**Summary: band gaps of crystals that contain oxygen**

For 10 crystals that contain oxygen I computed the band gaps with rVV10 in Quantum ESPRESSO. The table gives the results. Unlike the other columns, the mean atomic mass follows directly from the formula.

```
crystal            mean atomic mass (u)  band gap (eV)
CO (P2_13)                         14.0            5.7
Nb2O5 (C2/m)                       38.0            2.1
MgZn2Ge3O6 (P3m1)                  39.1            0.7
Y2Ge2O5 (P-3m1)                    44.8            0.8
In2Ge2O5 (P-3m1)                   50.5            0.3
MgZn2Sn3O6 (P3m1)                  50.6            0.7
Ge2Sb2O5 (P-3m1)                   52.1            0.0
InCuO2 (P6_3/mmc)                  52.6            0.2
AuO2 (rutile)                      76.3            0.0
SnPbO2 (Pmm2)                      89.5            0.3
```

As a tendency, the crystals whose mean atomic mass is higher have a smaller band gap. This does not hold for SnPbO2 and Ge2Sb2O5. With 89.5 u against 52.1 u, SnPbO2 has the higher mean atomic mass, yet its band gap is larger: 0.3 eV against 0.0 eV.